Calculated volume per atom, electron–phonon coupling constant and lattice parameter c for crystals of space group I4/m

Unnamed-code calculations at the PBEsol level gave the volume per atom, electron–phonon coupling constant and lattice parameter c of the 6 crystals of space group I4/m listed here.

```
crystal,volume per atom (Å³),electron–phonon coupling λ,c (Å)
Pt4Mo,14.943,0.30,3.89
Ni4Mo,11.222,0.31,3.51
Al4Co,13.875,0.32,3.77
Cu4Mo,12.234,0.33,3.84
Al4Cu,15.041,0.46,3.94
Al4Ag,16.371,0.52,4.05
```

The electron–phonon coupling constant is largest for Al4Ag (0.52) and smallest for Pt4Mo (0.30). Lattice parameter c and electron–phonon coupling constant mostly rise together here.

Compare Pt4Mo and Al4Co: the lattice parameter c is 3.89 Å against 3.77 Å, the electron–phonon coupling constant 0.30 against 0.32, so Pt4Mo combines a larger lattice parameter c with an electron–phonon coupling constant that is smaller. The 3 crystals that contain molybdenum have a mean electron–phonon coupling constant of 0.31, the others one of 0.43.